Using VASP at the BLYP level, we calculated the mean nearest-neighbour distance, density and minimum direct gap of 16 crystals of two elements. The table summarizes the results.

```
crystal,structure,mean nearest-neighbour distance (Å),density (g/cm³),minimum direct gap (eV)
LiCl,rock salt,2.612,1.98,6.2
SiO2,P3_221,1.629,2.39,5.9
SiO2,P6_222,1.629,2.34,5.7
Li2O,antifluorite,2.013,1.97,5.5
SiO2,C222_1,1.625,2.03,5.5
MgO,rock salt,2.134,3.44,4.6
ThO2,Pnma,2.357,10.05,3.8
MgO,zinc blende,2.004,2.70,3.7
MgO,CsCl type,2.311,3.52,3.4
BP,wurtzite,1.984,2.86,2.9
SiO2,fluorite,2.002,4.04,2.1
Mg2C3,C2/m,1.695,2.49,2.1
GeO2,rutile,1.920,5.73,0.8
SiGe,zinc blende,2.471,3.60,0.7
SiGe,Pmma,2.448,3.60,0.6
SiGe,P3m1,2.455,3.62,0.3
```

The highest density belongs to ThO2 (10.05 g/cm³), the lowest to Li2O (1.97 g/cm³). A larger minimum direct gap mostly goes with a lower density.

Compared with Mg2C3, ThO2 has a larger minimum direct gap, 3.8 eV against 2.1 eV, and nevertheless a higher density, 10.05 g/cm³ against 2.49 g/cm³. Another counterexample involves SiO2 (P3_221) and Li2O. Although SiO2 (P3_221) has the larger minimum direct gap of the two (5.9 eV against 5.5 eV), its density of 2.39 g/cm³ is higher than the value of 1.97 g/cm³ for Li2O.